# Calculated outward shift of the neighbours, defect formation energy and maximum shift of a host atom of point defects in crystals that contain nickel

For 9 point defects in crystals that contain nickel, we calculated the outward shift of the neighbours, defect formation energy and maximum shift of a host atom with PET-OMat-S as implemented in UPET.

| crystal | crystal structure | defect | mean outward shift of neighbours (Å) | defect formation energy (eV) | max. shift of a host atom (Å) |
|---|---|---|---|---|---|
| Ni3IrSi4 | Pm | Ir-on-Ni antisite (site 2 of 3), cell of 32 atoms | 0.0 | -0.43 | 0.070 |
| CoNi9Pd2 | P4/mmm | Pd-on-Ni antisite (site 2 of 4), cell of 48 atoms | 0.0 | 0.14 | 0.061 |
| Ni3Sn2PCl | R3m | Sn vacancy (7-fold site), cell of 27 atoms | 0.1 | 1.20 | 0.159 |
| Al2Ni3Cu3 | P-4m2 | Cu vacancy (next to 4 Al, 2 Cu and 6 Ni), cell of 31 atoms | 0.0 | 1.24 | 0.043 |
| La2NiSi3 | P-6m2 | Ni vacancy, cell of 23 atoms | 0.2 | 1.32 | 0.173 |
| MnNi | CsCl type | Mn vacancy, cell of 31 atoms | 0.0 | 1.37 | 0.033 |
| MnCo2Ni | Pmm2 | Co vacancy (next to 6 Co, 4 Mn and 2 Ni), cell of 31 atoms | 0.0 | 1.80 | 0.051 |
| NiRu3 | P-6m2 | Ni vacancy, +1% biaxial strain in the (0001) plane, cell of 35 atoms | 0.0 | 2.01 | 0.024 |
| NiAsP | Pca2_1 | Ni vacancy, cell of 23 atoms | 0.0 | 3.32 | 0.096 |

The largest maximum shift of a host atom in the table belongs to the Ni vacancy in La2NiSi3, at 0.173 Å, and the smallest maximum shift of a host atom to the Ni vacancy in NiRu3, at 0.024 Å. There is a tendency for the maximum shift of a host atom to be larger where the outward shift of the neighbours is larger.

The defects considered are neutral. Defect energies are given for atoms exchanged with the pure elements.